Minimum direct gap and effective hole mass for a set of sheets that contain hafnium

In this table, 12 sheets that contain hafnium appear with their minimum direct gap and effective hole mass. None of the numbers were measured. All were calculated with r2SCAN+D3(BJ) in VASP 6.6.1.

\begin{tabular}{lrrr}
\hline
crystal & form & minimum direct gap (eV) & hole mass (mₑ) \\
\hline
HfS2 & 2 layers & 2.39 & 0.27 \\
Hf2SnS6 & 2 layers & 1.87 & 0.43 \\
ZrHf2TiBr4N4 & single layer & 1.78 & 0.40 \\
ZrHfTiS6 & 2 layers & 1.40 & 0.25 \\
ZrHf2Se2S4 & single layer & 1.31 & 0.24 \\
ZrHf2Te2S4 & 2 layers & 1.21 & 0.25 \\
ZrHf3Se3S5 & single layer & 1.15 & 0.23 \\
ZrHfSe2S2 & single layer & 1.09 & 0.23 \\
ZrHf2Se6 & single layer & 0.99 & 0.20 \\
HfSeS & 5 layers & 0.98 & 0.21 \\
ZrHf2TiS8 & 2 layers & 0.95 & 0.25 \\
Hf2TiS6 & single layer & 0.90 & 0.24 \\
\hline
\end{tabular}

On the whole, effective hole mass follows minimum direct gap: where the minimum direct gap is larger, the effective hole mass tends to be larger. One exception is ZrHf3Se3S5: its minimum direct gap is larger than that of ZrHf2TiS8 (1.15 eV against 0.95 eV), yet its effective hole mass is smaller, at 0.23 mₑ against 0.25 mₑ.